Exercise: comparing densities of states near the Fermi level across crystals that contain palladium

Here are 12 crystals that contain palladium together with their densities of states near the Fermi level. These values are calculated, not measured: the method is MS2, and the program is GPAW. Keep in mind that the geometries come from an earlier relaxation with PBEsol. The mean atomic mass is not a result of the calculations. It follows directly from the chemical formula.

```
crystal            DOS within 0.2 eV of the Fermi level (states/eV per atom)  mean atomic mass (u)
Ta6AuPd (Pm-3)                                                          1.19                   174
TiAgPd2 (Heusler)                                                       0.87                    92
TiZnPd2 (Heusler)                                                       0.68                    82
FeCo2Pd (P4/mmm)                                                        0.63                    70
CoPd (Pmma)                                                             0.63                    83
LiPd2Ge (Heusler)                                                       0.44                    73
FeCoPdPt (Pmmm)                                                         0.42                   104
SrPd2P2 (I4/mmm)                                                        0.37                    72
PdSi (P2_13)                                                            0.31                    67
TiPdSi2 (P2_1/m)                                                        0.30                    53
Ni3PdSi3Ge (Pm)                                                         0.26                    55
NiPdGe2 (Pmn2_1)                                                        0.25                    78
```

Reading down the density of states near the Fermi level column, Ta6AuPd has the highest value at 1.19 states/eV per atom, and NiPdGe2 has the lowest at 0.25 states/eV per atom. Now compare density of states near the Fermi level with mean atomic mass. On the whole, the crystals with a higher density of states near the Fermi level are also the ones whose mean atomic mass is higher. A departure from this is found for TiZnPd2 and FeCoPdPt. Although the density of states near the Fermi level of TiZnPd2 is higher (0.68 states/eV per atom versus 0.42 states/eV per atom), its mean atomic mass is lower (82 u versus 104 u). Splitting the table helps here. The 3 crystals that contain silicon average 0.29 states/eV per atom in density of states near the Fermi level, while the rest average 0.61 states/eV per atom.